## Crystals of three elements: density of states near the Fermi level, density, mean nearest-neighbour distance and formation energy

Listed below are 9 crystals of three elements together with their density of states near the Fermi level, density, mean nearest-neighbour distance and formation energy. All values were calculated with PBEsol using VASP 6.6.1.

```
crystal,structure,DOS within 0.2 eV of the Fermi level (states/eV per atom),density (g/cm³),mean nearest-neighbour distance (Å),formation energy (eV/atom)
PtIrSi2,P2_1/m,0.132,12.7,2.4080,-0.7945
GaInTe3,C2/m,0.206,6.2,2.7787,-0.1474
Hf3CrN4,Pm-3m,0.329,12.3,2.2153,-1.6303
ZrHf3Si4,Pmmm,0.434,9.0,2.7134,-0.5655
MgNiP,half-Heusler,0.519,4.4,2.4022,-0.4723
In3Te3N,P-62m,0.550,6.9,2.4848,0.1766
InCuTe2,R-3m,0.608,7.5,2.8206,-0.1224
NbRh6Mo,P-6m2,0.694,12.0,2.6804,-0.4156
FeCo6Sb,P4/mmm,1.365,9.6,2.4566,0.0495
```

For In3Te3N, a formation energy of 0.1766 eV/atom is calculated, which is the highest in the table. The lowest formation energy is that of Hf3CrN4, -1.6303 eV/atom. In general, the density of states near the Fermi level is higher where the formation energy is higher. This does not hold for every pair. GaInTe3 has a higher formation energy than ZrHf3Si4 (-0.1474 eV/atom against -0.5655 eV/atom), but a lower density of states near the Fermi level (0.206 states/eV per atom against 0.434 states/eV per atom). Averaged over the 3 crystals that contain indium, the formation energy is -0.0311 eV/atom. For the remaining crystals, the average is -0.6381 eV/atom.